The values in this table are formation energy and Young's modulus for 8 crystals of space group Pnma, calculated in Quantum ESPRESSO at the PBEsol level.

```
crystal  formation energy (eV/atom)  Young's modulus (GPa)
PdSi                          -0.62                    176
LiMgAs                        -0.73                     85
LaSi                          -0.78                    107
ZrSi                          -1.03                    244
TiPtSi                        -1.08                    270
ZrPdSi                        -1.09                    252
HfPtSi                        -1.17                    282
SrZrO3                        -3.40                    221
```

PdSi has the highest formation energy, at -0.62 eV/atom, while SrZrO3 has the lowest, at -3.40 eV/atom. Crystals with a higher formation energy tend to have a lower Young's modulus, though this is a tendency rather than a strict rule. TiPtSi goes against this. Its formation energy is higher than that of SrZrO3 (-1.08 eV/atom against -3.40 eV/atom), yet its Young's modulus is higher (270 GPa against 221 GPa). Splitting the table helps here: the 3 crystals that contain zirconium average -1.84 eV/atom in formation energy, the others -0.88 eV/atom.